### Point defects in crystals that contain tellurium compared by change in volume per atom and distance to the site's neighbours

For 14 point defects in crystals that contain tellurium, the change in volume per atom and distance to the site's neighbours below were calculated with PBE+D4 in CP2K.

\begin{tabular}{lrrrr}
\hline
crystal & crystal structure & defect & change in volume (\%) & mean distance to neighbours (Å) \\
\hline
Cd5Te4Se & R3m & 8.33\% Sb & -0.124 & 2.77 \\
BiTe & P-3m1 & 16.7\% Se & -2.296 & 3.10 \\
AlCd2AgTe4 & Pmm2 & I-doped, cell of 32 atoms & 1.312 & 3.05 \\
Cd4TeSe2S & Pmm2 & 12.5\% P & -0.938 & 2.50 \\
Te4Se5 & P1 & 25\% I & 3.496 & 3.13 \\
Cd4TeS3 & P-43m & P-doped, cell of 32 atoms & -0.113 & 2.52 \\
BiSb3Te6 & R3m & 16.7\% P & -7.632 & 2.74 \\
Cd3Hg2Te5 & R3m & 16.7\% Ga & -0.578 & 2.73 \\
Bi4Te3 & R-3m & 16.7\% P & -5.066 & 2.95 \\
Zn2TeSe & Pm & I-doped, cell of 24 atoms & 2.389 & 2.84 \\
ZnHgTeS & R3m & Sb-doped, cell of 28 atoms & -0.127 & 2.63 \\
Bi2Te3 & R-3m & P-doped, cell of 35 atoms & -1.613 & 2.76 \\
BiSbTe3 & R-3m & 16.7\% P & -7.694 & 2.74 \\
Bi3TeSe2 & P-3m1 & 8.33\% P & -1.173 & 2.76 \\
\hline
\end{tabular}

The largest distance to the site's neighbours belongs to Te4Se5 with 25% I, the smallest to Cd4TeSe2S with 12.5% P. There is no evident relation between distance to the site's neighbours and change in volume per atom in these data. For Cd3Hg2Te5 with 16.7% Ga and BiSbTe3 with 16.7% P, the distance to the site's neighbours is close (2.73 Å, 2.74 Å), while the change in volume per atom is not (-0.578 %, -7.694 %). Averaged over the 3 crystals that contain sulfur, the distance to the site's neighbours is 2.55 Å. The remaining crystals average 2.87 Å.